### Crystals of space group P2_1/c, effective hole mass and band gap from calculation

The table lists the effective hole mass and band gap of 6 crystals of space group P2_1/c, calculated with PBE in CP2K 2026.2. Geometries were taken from a preceding r2SCAN relaxation.

<table>
<tr><th>crystal</th><th>hole mass (mₑ)</th><th>band gap (eV)</th></tr>
<tr><td>YNbO4</td><td>4.20</td><td>2.2</td></tr>
<tr><td>CaCdC2O6</td><td>2.87</td><td>3.9</td></tr>
<tr><td>HfO2</td><td>2.47</td><td>4.2</td></tr>
<tr><td>NbAlO4</td><td>1.60</td><td>1.7</td></tr>
<tr><td>NbGaO4</td><td>1.54</td><td>2.0</td></tr>
<tr><td>CaMgTe4</td><td>0.48</td><td>1.4</td></tr>
</table>

- Among the listed crystals, band gap is largest for HfO2 (4.2 eV) and smallest for CaMgTe4 (1.4 eV).
- In most cases the effective hole mass is larger where the band gap is larger.
- HfO2 deviates from this trend: its band gap (4.2 eV) exceeds that of YNbO4 (2.2 eV), yet its effective hole mass (2.47 mₑ) is smaller than that of YNbO4 (4.20 mₑ).